We computed maximum zone-centre phonon frequency without LO shift, band gap and density with PBE in Quantum ESPRESSO 7.5 for 9 crystals of space group F-43m that contain tin, and the table gives the results.

```
crystal    max. phonon at Γ, no LO shift (cm⁻¹)  band gap (eV)  density (g/cm³)
SnSiO4                                  1064.62          2.792            2.559
HfSnO4                                   936.45          3.670            3.311
BaSnSO6                                  677.74          0.000            5.605
KAgSnF6                                  519.74          1.724            3.599
Li2AgSn                                  320.77          0.000            5.561
CsRbSnCl6                                282.21          2.506            3.085
CsRbSnBr6                                196.04          1.321            3.940
Ni2AgSn                                  183.99          0.000            9.424
Sc2AgSn                                  173.12          0.000            6.003
```

If you compare crystals two at a time, the one with the higher density mostly has the lower maximum zone-centre phonon frequency without LO shift. Look at BaSnSO6 and CsRbSnCl6 to see that the rule is not strict: BaSnSO6 has a higher density (5.605 g/cm³ against 3.085 g/cm³), but a higher maximum zone-centre phonon frequency without LO shift (677.74 cm⁻¹ against 282.21 cm⁻¹). The 3 crystals that contain oxygen have a mean maximum zone-centre phonon frequency without LO shift of 892.94 cm⁻¹, and the others one of 279.31 cm⁻¹. Compare BaSnSO6 and Li2AgSn: almost equal in density (5.605 g/cm³ against 5.561 g/cm³), but well apart in maximum zone-centre phonon frequency without LO shift (677.74 cm⁻¹ against 320.77 cm⁻¹). Not every crystal in this list is known to be makeable, and some exist only on paper. Calculations of this kind cannot settle that.